Consider the 12 crystals of three elements in the table below, whose Young's modulus, elastic constant C33, elastic constant C13 and Poisson's ratio have been obtained from PET-OMAD-S calculations run in UPET.

| crystal | structure | Young's modulus (GPa) | C33 (GPa) | C13 (GPa) | Poisson's ratio |
|---|---|---|---|---|---|
| BaZrO3 | I4/mcm | 189.87 | 300.01 | 88.94 | 0.2867 |
| Ga2BP3 | I-4m2 | 152.88 | 176.77 | 69.88 | 0.2499 |
| CaNi2Ge2 | I4/mmm | 99.24 | 142.74 | 76.90 | 0.3229 |
| KYO2 | R-3m | 129.06 | 140.77 | 31.43 | 0.2434 |
| La3Te2S | I4/mmm | 43.26 | 137.26 | 22.84 | 0.3824 |
| ZnSnSe2 | P4/mmm | 67.68 | 121.49 | 33.36 | 0.3183 |
| Ga3SbAs2 | P3m1 | 85.05 | 116.78 | 27.92 | 0.2486 |
| In5As4P | R3m | 67.20 | 102.19 | 31.31 | 0.2973 |
| GaIn3Sb4 | R3m | 54.08 | 80.39 | 24.53 | 0.2863 |
| GaIn3As4 | P-4m2 | 66.26 | 76.34 | 43.36 | 0.2938 |
| CaPb2Bi2 | P-3m1 | 15.38 | 44.93 | 23.89 | 0.4239 |
| AlPSe4 | I-4 | 30.10 | 33.89 | 20.85 | 0.2402 |

The Young's modulus is highest for BaZrO3, at 189.87 GPa, and lowest for CaPb2Bi2, at 15.38 GPa. There is a general tendency for the elastic constant C33 to be higher in crystals whose Young's modulus is higher, even if not every pair follows it. In5As4P and La3Te2S go against this tendency. In5As4P has the higher Young's modulus (67.20 GPa against 43.26 GPa), yet its elastic constant C33 is lower: 102.19 GPa against 137.26 GPa.